**Maximum atomic spin moments, calculated for crystals that contain cobalt**

Calculated with vdW-DF-cx in SIESTA 5.4.2, the maximum atomic spin moments of 14 crystals that contain cobalt are listed here. Relaxation of the structures was done earlier, with r2SCAN. The mean atomic mass column follows directly from each formula.

```json
[
  {"crystal": "Fe2CoO4 (spinel)", "mean atomic mass (u)": 33.5, "max. spin moment of an atom (μB)": 3.001},
  {"crystal": "FeCoNi2B2 (Fmm2)", "mean atomic mass (u)": 42.3, "max. spin moment of an atom (μB)": 2.044},
  {"crystal": "Al2CoO4 (spinel)", "mean atomic mass (u)": 25.3, "max. spin moment of an atom (μB)": 2.592},
  {"crystal": "FeCo3Ni4B4 (Amm2)", "mean atomic mass (u)": 42.6, "max. spin moment of an atom (μB)": 2.233},
  {"crystal": "CoNiB (Fmmm)", "mean atomic mass (u)": 42.8, "max. spin moment of an atom (μB)": 0.637},
  {"crystal": "Fe3CoNi4B4 (Amm2)", "mean atomic mass (u)": 42.0, "max. spin moment of an atom (μB)": 2.029},
  {"crystal": "TiNbCo4 (Pmma)", "mean atomic mass (u)": 62.8, "max. spin moment of an atom (μB)": 0.469},
  {"crystal": "Co2Ni (Cm)", "mean atomic mass (u)": 58.9, "max. spin moment of an atom (μB)": 1.615},
  {"crystal": "V2CoO4 (spinel)", "mean atomic mass (u)": 32.1, "max. spin moment of an atom (μB)": 2.358},
  {"crystal": "Sr2CoWO6 (Fm-3m)", "mean atomic mass (u)": 51.4, "max. spin moment of an atom (μB)": 2.594},
  {"crystal": "TiNbCo4 (F-43m)", "mean atomic mass (u)": 62.8, "max. spin moment of an atom (μB)": 0.294},
  {"crystal": "FeCo3 (Cu3Au type)", "mean atomic mass (u)": 58.2, "max. spin moment of an atom (μB)": 2.524},
  {"crystal": "Co5IrWMo (Amm2)", "mean atomic mass (u)": 95.8, "max. spin moment of an atom (μB)": 0.508},
  {"crystal": "Ga2CoO4 (spinel)", "mean atomic mass (u)": 37.5, "max. spin moment of an atom (μB)": 2.595}
]
```

The largest maximum atomic spin moment is that of Fe2CoO4, at 3.001 μB, and the smallest is that of TiNbCo4 (F-43m), at 0.294 μB. Crystals with a larger maximum atomic spin moment mostly have a lower mean atomic mass. Sr2CoWO6 and Fe3CoNi4B4 go against this tendency. The maximum atomic spin moment of Sr2CoWO6 is 2.594 μB and that of Fe3CoNi4B4 is 2.029 μB, but the mean atomic mass of Sr2CoWO6, 51.4 u, is higher than that of Fe3CoNi4B4, 42.0 u.